Calculated outward shift of the neighbours, defect formation energy and maximum shift of a host atom of carbon vacancies in crystals that contain nitrogen

The table below lists the outward shift of the neighbours, defect formation energy and maximum shift of a host atom of 11 carbon vacancies in crystals that contain nitrogen, all calculated with SevenNet-0 in SevenNet.

| crystal | crystal structure | defect | mean outward shift of neighbours (Å) | defect formation energy (eV) | max. shift of a host atom (Å) |
|---|---|---|---|---|---|
| HfNbCN | P3m1 | C vacancy, cell of 35 atoms | 0.035 | 1.10 | 0.091 |
| Hf3TiC3N | R3m | C vacancy (site 2 of 3), cell of 31 atoms | 0.105 | 1.38 | 0.128 |
| BC2N | P222_1 | C vacancy (next to 2 C and 2 N), −0.8% biaxial strain in the (010) plane, cell of 63 atoms | 0.167 | 4.06 | 0.181 |
| TiCrCN | R3m | C vacancy, cell of 27 atoms | 0.179 | -0.26 | 0.242 |
| Ti3CN2 | P-3m1 | C vacancy, cell of 47 atoms | 0.087 | 1.20 | 0.093 |
| Ti2CN | R-3m | C vacancy, cell of 27 atoms | 0.133 | 1.08 | 0.137 |
| Zr3CN | R32 | C vacancy, cell of 29 atoms | 0.070 | 1.41 | 0.109 |
| Zr3HfCN3 | Amm2 | C vacancy, cell of 31 atoms | 0.033 | 1.92 | 0.077 |
| Nb4C3N | Fmm2 | C vacancy (site 2 of 2), cell of 23 atoms | 0.057 | 0.83 | 0.060 |
| ZrNbCN | R3m | C vacancy, cell of 27 atoms | 0.065 | 1.18 | 0.089 |
| ZrHfCN | P3m1 | C vacancy, cell of 35 atoms | 0.060 | 1.64 | 0.155 |

- A larger maximum shift of a host atom mostly comes with a larger outward shift of the neighbours.
- The trend does not hold for the C vacancy in ZrHfCN and the C vacancy in Ti3CN2. With 0.155 Å against 0.093 Å, the C vacancy in ZrHfCN is the one whose maximum shift of a host atom is larger, but its outward shift of the neighbours is smaller (0.060 Å against 0.087 Å).
- Averaged over the 4 crystals that contain titanium, the outward shift of the neighbours is 0.126 Å. Averaged over all the others, it is 0.070 Å.

All defects are taken as neutral. Their energies assume that atoms are exchanged with the pure elements.